Calculated Young's modulus, bulk modulus and lattice parameter c of crystals of space group P4_2/mmc that contain tin

For 6 crystals of space group P4_2/mmc that contain tin, the table gives Young's modulus, bulk modulus and lattice parameter c. The values come from MACE-MPA-0 calculations that I run in MACE.

| crystal | Young's modulus (GPa) | bulk modulus (GPa) | c (Å) |
|---|---|---|---|
| LiAg2Sn | 38 | 53 | 6.428 |
| Ni2AuSn | 89 | 143 | 6.177 |
| BaSrZrSnO6 | 210 | 142 | 8.417 |
| MnPtSn | 88 | 113 | 6.641 |
| SrTiSnPbO6 | 220 | 156 | 8.098 |
| BaSrHfSnO6 | 223 | 145 | 8.348 |

As a rule, though not a strict one, a crystal with a higher Young's modulus also has a higher bulk modulus. Against this tendency, BaSrZrSnO6 has a higher Young's modulus than Ni2AuSn (210 GPa against 89 GPa) and yet a lower bulk modulus (142 GPa against 143 GPa).

Averaged over the crystals that contain oxygen, 3 in all, the Young's modulus is 218 GPa. For the rest it is 72 GPa. The Young's modulus is highest for BaSrHfSnO6, at 223 GPa, and lowest for LiAg2Sn, at 38 GPa.